The following table covers 12 sheets that contain zirconium. The energy above the bulk and layer spacing given there were calculated in SevenNet with SevenNet-0+D3(BJ).

| crystal | form | energy above the bulk (J/m²) | layer spacing (Å) |
|---|---|---|---|
| ZrPbBr6 | 3 layers | 0.18 | 6.291 |
| ZrNCl | 2 layers | 0.28 | 9.235 |
| ZrSnSe3S | 2 layers | 0.34 | 5.885 |
| ZrHfSn2S8 | 2 layers | 0.36 | 5.707 |
| ZrSnS4 | 4 layers | 0.36 | 5.669 |
| ZrS2 | 2 layers | 0.43 | 5.687 |
| ZrHf2S6 | 2 layers | 0.44 | 5.731 |
| ZrHf4S10 | 2 layers | 0.44 | 5.739 |
| ZrHf2Se4S2 | 2 layers | 0.44 | 5.926 |
| Zr2PtSnS8 | 2 layers | 0.45 | 5.486 |
| ZrMo2O8 | 2 layers | 0.47 | 5.903 |
| ZrHf3Se8 | 2 layers | 0.47 | 6.021 |

Across these crystals, the energy above the bulk and the layer spacing vary without any clear relation to each other.